## Computed volume per atom, density and formation energy of crystals of space group Cmcm that contain germanium

For 9 crystals of space group Cmcm that contain germanium, the table gives the volume per atom, density and formation energy calculated with r2SCAN in VASP.

```
crystal	volume per atom (Å³)	density (g/cm³)	formation energy (eV/atom)
TlGeI3	37.192	5.873	-0.6236
Ge3Pb	27.227	6.481	0.1455
SiGe3	22.038	4.634	0.0082
LaCoGe2	19.157	7.435	-0.6761
HfGe2	17.707	10.120	-0.4845
YRe2GeC	16.067	11.285	-0.3791
Pt6Si2Ge	15.859	15.116	-0.6577
V3GeN	11.753	6.767	-0.8127
MgGeO3	9.092	5.294	-2.2618
```

- The largest volume per atom in the table belongs to TlGeI3 (37.192 Å³), the smallest to MgGeO3 (9.092 Å³).
- Volume per atom and formation energy tend to rise together here: a higher formation energy mostly comes with a larger volume per atom.
- One exception is SiGe3: its formation energy is higher than that of TlGeI3 (0.0082 eV/atom against −0.6236 eV/atom), yet its volume per atom is smaller (22.038 Å³ against 37.192 Å³).
- YRe2GeC and LaCoGe2 also run against the trend. With −0.3791 eV/atom against −0.6761 eV/atom, YRe2GeC has the higher formation energy, but its volume per atom of 16.067 Å³ is smaller than the 19.157 Å³ found for LaCoGe2.